Calculated minimum optical phonon frequencies for crystals of space group Cmc2_1

This table contains 15 crystals of space group Cmc2_1 with their minimum optical phonon frequencies, calculated with PBEsol in VASP. The mean atomic mass listed for each crystal follows directly from its formula.

| crystal | min. optical phonon at Γ (cm⁻¹) | mean atomic mass (u) |
|---|---|---|
| B2O3 | 274.19 | 13.92 |
| Li2GeO3 | 150.82 | 22.42 |
| B3AsP2 | 134.34 | 28.22 |
| HfSi2C3 | 125.14 | 45.12 |
| K2SiO3 | 72.57 | 25.71 |
| Cu2SiS3 | 66.38 | 41.89 |
| Li2PbO3 | 65.66 | 44.85 |
| K2S3 | 62.27 | 34.88 |
| BaCa2As2 | 55.98 | 73.47 |
| Al3Sb2P | 53.24 | 59.24 |
| RbKS3 | 52.42 | 44.15 |
| Cs2PbO3 | 43.33 | 86.84 |
| MgHg2O3 | 32.48 | 78.91 |
| Cd3TeSe2 | 30.19 | 103.80 |
| GePbO2 | −75.01 | 77.96 |

Crystals with a higher mean atomic mass tend to have a lower minimum optical phonon frequency. One exception: mean atomic mass is 45.12 u for HfSi2C3 and 34.88 u for K2S3, while minimum optical phonon frequency is 125.14 cm⁻¹ for HfSi2C3 and 62.27 cm⁻¹ for K2S3, so the minimum optical phonon frequency of HfSi2C3 is higher despite its higher mean atomic mass. A further exception is BaCa2As2, which has the higher mean atomic mass (73.47 u against 44.15 u for RbKS3), yet its minimum optical phonon frequency is higher than that of RbKS3 (55.98 cm⁻¹ against 52.42 cm⁻¹). Crystals that contain lead (3 entries) have a mean minimum optical phonon frequency of 11.33 cm⁻¹, the others one of 92.50 cm⁻¹. Phonon frequencies below zero in the table are imaginary frequencies written with a minus sign. Their presence means the structure is not stable as given.